# The density of states near the Fermi level and work function of selected films with (11-20) faces, as calculated

What follows is a table of density of states near the Fermi level and work function for 15 films with (11-20) faces, computed with SIESTA 5.4.2 at the revPBE level. Structural relaxation was done in a separate, earlier step with PBE, and the values here were computed on the resulting structures.

| crystal | crystal structure | film | DOS within 0.2 eV of the Fermi level (states/eV per atom) | work function (eV) |
|---|---|---|---|---|
| ZrMoN2(11-20) | P-6m2 | 7.3 Å | 0.43 | 2.31 |
| CaGa2(11-20) | P6_3/mmc | 9.0 Å | 0.66 | 3.31 |
| BaCaGa4P4(11-20) | P-3m1 | 5.9 Å | 0.39 | 3.46 |
| NbN(11-20) | WC type | 8.9 Å | 0.56 | 3.52 |
| CoAg(11-20) | R-3m | 5.4 Å | 1.19 | 3.77 |
| CoRh(11-20) | WC type | 8.0 Å | 1.34 | 3.92 |
| FePd(11-20) | R-3m | 9.5 Å | 0.90 | 3.98 |
| TaNbMo3(11-20) | R3m | 9.1 Å | 0.75 | 4.00 |
| ZrTiGe2(11-20) | R-3m | 3.8 Å | 0.90 | 4.00 |
| Al4CuRu(11-20) | R-3m | 4.1 Å | 0.75 | 4.03 |
| HfCdAu2Sn2(11-20) | R3m | 9.2 Å | 0.54 | 4.08 |
| WN(11-20) | WC type | 7.2 Å | 0.61 | 4.16 |
| Si2GeC(11-20) | R3m | 6.9 Å | 0.29 | 4.28 |
| Al3CuIr(11-20) | P3m1 | 8.4 Å | 0.38 | 4.40 |
| CoPtSeO(11-20) | R3m | 4.7 Å | 1.04 | 4.64 |

In this table, the work function and the density of states near the Fermi level show no clear relation to each other.